Films that contain molybdenum: calculated work function and density of states near the Fermi level

We compute the work function and density of states near the Fermi level of 7 films that contain molybdenum with PBE, using GPAW with local orbitals, and collect the results in the table below.

```
crystal        crystal structure                     film  work function (eV)  DOS within 0.2 eV of the Fermi level (states/eV per atom)
MoSiC2(11-20)             P6_3mc                    4.7 Å               4.725                                                       0.33
WMo3(110)                   Cmme                    7.8 Å               4.250                                                       1.00
W3Mo2(100)                     –   13 Å, W at the surface               4.328                                                       0.77
NbW2Mo2(100)                   –  13 Å, Nb at the surface               3.637                                                       0.77
MoSiGe(110)                 I4mm                    4.6 Å               4.301                                                       0.72
TaW2Mo2(100)                   –  13 Å, Ta at the surface               3.810                                                       0.72
TiMoP2(010)                 Imm2                    9.9 Å               4.587                                                       0.52
```

- The table spans work function values between 3.637 eV, for NbW2Mo2(100), and 4.725 eV, for MoSiC2(11-20).
- A larger work function mostly goes with a lower density of states near the Fermi level in this set.
- One exception is W3Mo2(100): its work function is larger than that of TaW2Mo2(100) (4.328 eV against 3.810 eV), yet its density of states near the Fermi level is higher (0.77 states/eV per atom against 0.72 states/eV per atom).